**Table of band gap, minimum optical phonon frequency and formation energy for crystals that contain yttrium**

For 9 crystals that contain yttrium, the table gives the band gap, minimum optical phonon frequency and formation energy as calculated with PBEsol in VASP. The mean atomic mass is not a calculated result. It follows from the formula.

| crystal | structure | band gap (eV) | mean atomic mass (u) | min. optical phonon at Γ (cm⁻¹) | formation energy (eV/atom) |
|---|---|---|---|---|---|
| YSc2AlN4 | C2/m | 0.23 | 32.7 | -68 | -1.6980 |
| Y2Al3N5 | I4/mmm | 0.22 | 32.9 | -267 | -1.3271 |
| YNbO4 | I-4m2 | 1.90 | 41.0 | -158 | -3.1826 |
| Y2In3N5 | I4/mmm | 0.49 | 59.2 | 84 | -0.6726 |
| Y2Ni3S2 | R-3m | 0.00 | 59.7 | -47 | -0.8821 |
| Y3Mg2In | P-3m1 | 0.00 | 71.7 | 74 | -0.2870 |
| Lu5Y2GaN8 | P4/mmm | 0.00 | 77.2 | -202 | -1.6508 |
| Y3Zn2Ag | P4/mmm | 0.00 | 84.2 | 75 | -0.3584 |
| Cs2YAsSe | P-6m2 | 0.00 | 101.7 | -52 | -0.6630 |

The table places Y2In3N5 at one end of the minimum optical phonon frequency range, with 84 cm⁻¹, and Y2Al3N5 at the other, with -267 cm⁻¹. Most crystals that have a higher formation energy also show a higher minimum optical phonon frequency. The tendency does not hold for Y2Al3N5 and YSc2AlN4. With -1.3271 eV/atom against -1.6980 eV/atom, Y2Al3N5 has the higher formation energy, yet its minimum optical phonon frequency (-267 cm⁻¹) is lower than that of YSc2AlN4 (-68 cm⁻¹). As a rule, PBEsol underestimates band gaps compared with measurement. If a row shows a negative frequency, read it as an imaginary one. It means the structure does not hold in this form. These results say nothing about whether every crystal here can actually be made. Some exist only on paper.